Band gap, entropy at 298 K, heat capacity at 300 K and longitudinal speed of sound across a set of crystals that contain calcium

The table lists the band gap, entropy at 298 K, heat capacity at 300 K and longitudinal speed of sound of 6 crystals that contain calcium, all calculated with PBEsol in VASP.

| crystal | band gap (eV) | entropy at 298 K (J/(K·mol of atoms)) | isobaric heat capacity at 300 K (J/(K·mol of atoms)) | longitudinal speed of sound (km/s) |
|---|---|---|---|---|
| CaIr2 (cubic Laves) | 0.000 | 39.29 | 25.1 | 4.552 |
| CaPbS2 (P4/mmm) | 0.516 | 36.38 | 24.2 | 4.464 |
| CaMg2Sb2 (P-3m1) | 0.680 | 35.88 | 24.0 | 4.475 |
| CaMg2N2 (P-3m1) | 2.129 | 17.61 | 20.0 | 8.430 |
| CaCN2 (R-3m) | 3.511 | 17.89 | 17.2 | 6.569 |
| CaMgC2O6 (R-3) | 5.028 | 15.73 | 15.7 | 7.398 |

Without exception, ranking these crystals by band gap gives the reverse of the sequence by heat capacity at 300 K. The band gap ranges from 0.000 eV for CaIr2 to 5.028 eV for CaMgC2O6.